The workflow computed mean nearest-neighbour distance, density and longitudinal speed of sound for 12 crystals of space group Pmmm. It used MACE-MPA-0 as the method and MACE 0.3.16 as the program. The results are collected in the following table.

| crystal | mean nearest-neighbour distance (Å) | density (g/cm³) | longitudinal speed of sound (km/s) |
|---|---|---|---|
| FePt2Mo | 2.71 | 15.25 | 5.20 |
| TiNbAl2Co2Pt2 | 2.62 | 10.28 | 5.22 |
| TiVO4 | 1.96 | 4.27 | 8.33 |
| Hf3Al5 | 2.86 | 7.78 | 5.29 |
| Mn2GaPt | 2.69 | 10.87 | 4.44 |
| FeCoNi2 | 2.47 | 8.60 | 6.26 |
| Ta2AuPd | 2.80 | 16.36 | 4.33 |
| CoNi2Cu3 | 2.50 | 8.89 | 5.51 |
| Zr2Al12WMo | 2.71 | 5.15 | 6.97 |
| TiNb3O8 | 2.02 | 5.28 | 7.73 |
| MnFePdPt | 2.68 | 11.88 | 4.81 |
| Hf3WO8 | 2.19 | 10.81 | 6.19 |

The longitudinal speed of sound and the density mostly move in opposite directions. Where the longitudinal speed of sound is higher, the density is usually lower. The tendency does not hold for every pair. For FePt2Mo, the longitudinal speed of sound is higher than for Mn2GaPt (5.20 km/s and 4.44 km/s), but the density is higher (15.25 g/cm³ and 10.87 g/cm³). Another exception is Hf3WO8 compared with Hf3Al5. Hf3WO8 has the higher longitudinal speed of sound, at 6.19 km/s against 5.29 km/s. Its density is nonetheless higher, at 10.81 g/cm³ against 7.78 g/cm³. For TiVO4, the longitudinal speed of sound is 8.33 km/s. No other crystal in the table reaches this value. At the other end, Ta2AuPd has the lowest longitudinal speed of sound, 4.33 km/s.